This table gathers calculated values of lattice parameter a, bulk modulus, maximum zone-centre phonon frequency without LO shift and Poisson's ratio for 11 crystals of the CsCl type. The calculations used SevenNet-l3i5 and were run in SevenNet.

```
crystal	a (Å)	bulk modulus (GPa)	max. phonon at Γ, no LO shift (cm⁻¹)	Poisson's ratio
AlCo	2.8545	183	298.5	0.30
MnNi	2.9174	168	222.7	0.33
VMn	2.8752	234	233.4	0.40
SrCd	4.0793	23	73.3	0.24
SrMg	4.1905	22	146.5	0.31
TiRu	3.0842	241	152.7	0.37
CuIr	2.9756	222	199.6	0.38
FeCo	2.8424	68	175.3	0.27
SrHg	4.0225	29	67.9	0.27
ScRu	3.2145	142	174.4	0.37
NbMo	3.2440	220	169.6	0.41
```

As a general tendency, the bulk modulus is higher in crystals whose Poisson's ratio is higher. An exception appears for NbMo and TiRu, where NbMo has the higher Poisson's ratio (0.41 against 0.37) but a lower bulk modulus (220 GPa against 241 GPa).

We see the same departure for SrMg compared with FeCo. The Poisson's ratio is higher for SrMg (0.31 against 0.27), yet the bulk modulus is lower for SrMg (22 GPa against 68 GPa). At the two ends of the bulk modulus range sit TiRu, with 241 GPa, and SrMg, with 22 GPa.